The following table gives the density of states near the Fermi level and lattice parameter a of 9 crystals of space group Pm-3m that contain boron. Every value in it was calculated with LDA in GPAW.

| crystal | DOS within 0.2 eV of the Fermi level (states/eV per atom) | a (Å) |
|---|---|---|
| LaLu3B | 1.16 | 4.91 |
| Sc3TlB | 1.04 | 4.57 |
| LaRh3B | 0.71 | 4.20 |
| Ti3AlB | 0.58 | 4.19 |
| YRh3B | 0.67 | 4.12 |
| LuRh3B | 0.64 | 4.09 |
| ScRh3B | 0.61 | 4.04 |
| YB6 | 0.12 | 4.04 |
| LuB6 | 0.11 | 4.02 |

Of the crystals in the table, LaLu3B has the largest lattice parameter a (4.91 Å) and LuB6 the smallest (4.02 Å). As a rough rule, the higher the density of states near the Fermi level, the larger the lattice parameter a, with some exceptions. Compare LuRh3B and Ti3AlB. The density of states near the Fermi level is 0.64 states/eV per atom for LuRh3B and 0.58 states/eV per atom for Ti3AlB, the lattice parameter a 4.09 Å and 4.19 Å. Here the crystal with the higher density of states near the Fermi level has the smaller lattice parameter a, contrary to the trend.